Elastic constant C12 and minimum optical phonon frequency across crystals of four elements

Below are 11 crystals of four elements. The elastic constant C12 and minimum optical phonon frequency in the table come from PET-OMAD-S calculations run in UPET.

```json
[
  {"crystal": "Mg2VGaP4", "structure": "I-4", "C12 (GPa)": 60, "min. optical phonon at Γ (cm⁻¹)": 86.65},
  {"crystal": "TaMo4CN4", "structure": "P-6m2", "C12 (GPa)": 201, "min. optical phonon at Γ (cm⁻¹)": 77.14},
  {"crystal": "AlGa2SbAs2", "structure": "I-4m2", "C12 (GPa)": 24, "min. optical phonon at Γ (cm⁻¹)": 60.31},
  {"crystal": "Na2CuPS4", "structure": "I-4", "C12 (GPa)": 31, "min. optical phonon at Γ (cm⁻¹)": 54.79},
  {"crystal": "Ga5SbAs2P2", "structure": "I-4m2", "C12 (GPa)": 26, "min. optical phonon at Γ (cm⁻¹)": 51.31},
  {"crystal": "SrLi3GaTe4", "structure": "P-43m", "C12 (GPa)": 23, "min. optical phonon at Γ (cm⁻¹)": 50.24},
  {"crystal": "Li4AlAu2Pb", "structure": "R3m", "C12 (GPa)": 39, "min. optical phonon at Γ (cm⁻¹)": 44.85},
  {"crystal": "GeSnPbC", "structure": "P3m1", "C12 (GPa)": 46, "min. optical phonon at Γ (cm⁻¹)": 36.24},
  {"crystal": "Al2GaIn2As5", "structure": "R3m", "C12 (GPa)": 40, "min. optical phonon at Γ (cm⁻¹)": 33.52},
  {"crystal": "Al2InBSb4", "structure": "P3m1", "C12 (GPa)": 37, "min. optical phonon at Γ (cm⁻¹)": 20.60},
  {"crystal": "Ag2SnPbTe4", "structure": "I-4", "C12 (GPa)": 34, "min. optical phonon at Γ (cm⁻¹)": 16.35}
]
```

Sorting by elastic constant C12 does not put the minimum optical phonon frequency in any recognizable order. Of these crystals, 3 contain phosphorus. Their mean minimum optical phonon frequency is 64.25 cm⁻¹, while the others have a mean of 42.41 cm⁻¹. Of all entries, Mg2VGaP4 has the highest minimum optical phonon frequency (86.65 cm⁻¹), while the minimum optical phonon frequency of Ag2SnPbTe4 is lowest (16.35 cm⁻¹).